Minimum direct gap and lattice parameter a of crystals of space group P4/mmm: calculated values

This table holds calculated minimum direct gap and lattice parameter a for 8 crystals of space group P4/mmm. The calculations used BLYP and were run in SIESTA. I did not calculate the mean atomic mass. It comes directly from the chemical formula.

<table>
<tr><th>crystal</th><th>minimum direct gap (eV)</th><th>mean atomic mass (u)</th><th>a (Å)</th></tr>
<tr><td>Ba2ZrTiO6</td><td>2.22</td><td>51.0</td><td>5.889</td></tr>
<tr><td>BaCaZr2O6</td><td>3.49</td><td>45.6</td><td>4.234</td></tr>
<tr><td>BaCaHf2O6</td><td>3.89</td><td>63.0</td><td>4.199</td></tr>
<tr><td>ZrTiPb2O6</td><td>1.78</td><td>64.9</td><td>4.152</td></tr>
<tr><td>TiSnPb2O6</td><td>1.49</td><td>67.7</td><td>4.134</td></tr>
<tr><td>HfTiPb2O6</td><td>1.77</td><td>73.7</td><td>4.134</td></tr>
<tr><td>Ca2ScNbO6</td><td>1.38</td><td>31.4</td><td>4.063</td></tr>
<tr><td>BaCaTi2O6</td><td>1.97</td><td>36.9</td><td>4.004</td></tr>
</table>

The minimum direct gap is largest for BaCaHf2O6 (3.89 eV) and smallest for Ca2ScNbO6 (1.38 eV). Crystals with a larger lattice parameter a mostly have a larger minimum direct gap as well. Against this trend, TiSnPb2O6 has a minimum direct gap of 1.49 eV, which is smaller than the 1.97 eV of BaCaTi2O6, although its lattice parameter a of 4.134 Å is larger than the 4.004 Å of BaCaTi2O6. Along BaCaTi2O6 1.97 eV, BaCaZr2O6 3.49 eV, BaCaHf2O6 3.89 eV, where one element moves down its group, the minimum direct gap rises step by step. I note that some of these crystals exist only on paper, and the calculations do not tell whether they can be made.